**Crystals of four elements compared by volume per atom and shear modulus**

For 8 crystals of four elements, the volume per atom and shear modulus given here were computed with MACE-MPA-0, using MACE 0.3.16.

```
crystal     structure  volume per atom (Å³)  shear modulus (GPa)
HfV2CN2          P3m1                   9.8               132.95
AlGa2In2N5       R-3m                  10.7               106.83
ZrHfNbN3         Imm2                  11.7                98.72
Ba2ScTaO6      P4/mmm                  14.5                90.91
ZrTi2N2O         I4mm                  10.8                85.59
Mg2ZnCoO4        P4mm                  10.0                76.18
Zr2AuRhSn2        R3m                  22.3                48.42
RbAlGeO4         P6_3                  16.7                33.56
```

As a rule, though with exceptions, a crystal whose volume per atom is larger has a lower shear modulus. Compare ZrHfNbN3 with Mg2ZnCoO4. The former has the larger volume per atom, 11.7 Å³ against 10.0 Å³, but its shear modulus is higher, 98.72 GPa against 76.18 GPa.